I calculated the maximum gap near the Fermi level and distance to the site's neighbours of 8 aluminium-doped crystals that contain oxygen with r2SCAN in the unnamed plane-wave code, and the results are in the table below.

| crystal | crystal structure | defect | max. gap near the Fermi level (eV) | mean distance to neighbours (Å) |
|---|---|---|---|---|
| YGaO3 | P6_3cm | Al-doped, cell of 30 atoms | 3.8 | 1.9016 |
| CdO | P4_2/mnm | Al-doped, cell of 32 atoms | 0.3 | 1.7972 |
| MgZn5O6 | Cm | Al-doped, cell of 36 atoms | 1.6 | 1.7937 |
| Mg3ZnO4 | Cmmm | Al-doped, cell of 48 atoms | 4.0 | 1.9790 |
| MgZn4O5 | R3m | Al-doped, cell of 30 atoms | 1.2 | 1.7950 |
| SnSiO4 | Cmmm | Al-doped, cell of 48 atoms | 3.3 | 1.9260 |
| Ta2NiO6 | P4_2/mnm | Al-doped, cell of 36 atoms | 1.8 | 1.9570 |
| GaAgO2 | Pna2_1 | Al-doped, cell of 32 atoms | 0.8 | 1.7645 |

Looking down the columns, the crystals with the larger distance to the site's neighbours usually also have the larger maximum gap near the Fermi level. Compare Al-doped CdO and Al-doped MgZn5O6: the distance to the site's neighbours is larger for Al-doped CdO (1.7972 Å, against 1.7937 Å), but the maximum gap near the Fermi level is smaller (0.3 eV, against 1.6 eV). The same happens with Al-doped Ta2NiO6 and Al-doped YGaO3. Although Al-doped Ta2NiO6 has a larger distance to the site's neighbours than Al-doped YGaO3 (1.9570 Å versus 1.9016 Å), it has a maximum gap near the Fermi level of 1.8 eV, which is smaller than the 3.8 eV found for Al-doped YGaO3. The distance to the site's neighbours ranges from 1.7645 Å for Al-doped GaAgO2 to 1.9790 Å for Al-doped Mg3ZnO4.